Calculated band gap and lattice parameter b of crystals of space group P2/c that contain oxygen

Using VASP 6.6.1 at the r2SCAN+D3(BJ) level, we obtain the band gap and lattice parameter b for 6 crystals of space group P2/c that contain oxygen. The table below summarizes them.

```
crystal,band gap (eV),b (Å)
Hg2TeO4,0.765,4.943
Mg2SO4,0.987,4.413
Cu2SO4,1.067,5.056
Cd2SO4,2.050,4.359
Hg2SO4,2.319,4.390
Zn2SO4,3.053,4.336
```

The band gap spans a range from 0.765 eV for Hg2TeO4 to 3.053 eV for Zn2SO4. As a rule, though not without exception, the crystals with the larger lattice parameter b show the smaller band gap. One exception concerns Cu2SO4 and Hg2TeO4: Cu2SO4 has the larger lattice parameter b, 5.056 Å compared with 4.943 Å, but its band gap, 1.067 eV, is larger than the 0.765 eV of Hg2TeO4. We find no steady trend in the band gap when a single element moves down its group: Zn2SO4 3.053 eV, Cd2SO4 2.050 eV, Hg2SO4 2.319 eV.